# Results on work function, band gap, surface energy and mean nearest-neighbour distance for films with (11-20) faces

Calculations with SIESTA 5.4.2 at the PW91 level have now been completed for 8 films with (11-20) faces, and the table gives their work function, band gap, surface energy and mean nearest-neighbour distance.

```
crystal          crystal structure   film  work function (eV)  band gap (eV)  surface energy (J/m²)  mean nearest-neighbour distance (Å)
Zr2CN(11-20)                  R-3m  6.5 Å                2.78           0.00                   3.04                                 2.17
CoCu(11-20)                WC type  4.9 Å                4.13           0.00                   2.31                                 2.38
IrRu(11-20)                   R-3m  4.1 Å                4.40           0.00                   3.03                                 2.55
Ti4PdSi(11-20)               P-6m2  9.0 Å                3.71           0.00                   1.95                                 2.56
Ti(11-20)                   P6/mmm  4.5 Å                3.44           0.00                   2.02                                 2.65
SiGe2Pb3(11-20)               P3m1  6.8 Å                4.07           0.00                   0.45                                 2.73
Cd2SeS(11-20)                 R-3m  6.0 Å                4.77           0.00                   0.72                                 2.73
Sb(11-20)                     R-3m  8.8 Å                4.28           0.00                   0.37                                 2.91
```

Among these crystals, Sb(11-20) has the largest mean nearest-neighbour distance (2.91 Å) and Zr2CN(11-20) the smallest (2.17 Å). In general, the mean nearest-neighbour distance is smaller where the surface energy is higher, with some exceptions. Against this trend, IrRu(11-20) has a higher surface energy than CoCu(11-20) (3.03 J/m² and 2.31 J/m²), but its mean nearest-neighbour distance of 2.55 Å is larger than the 2.38 Å of CoCu(11-20).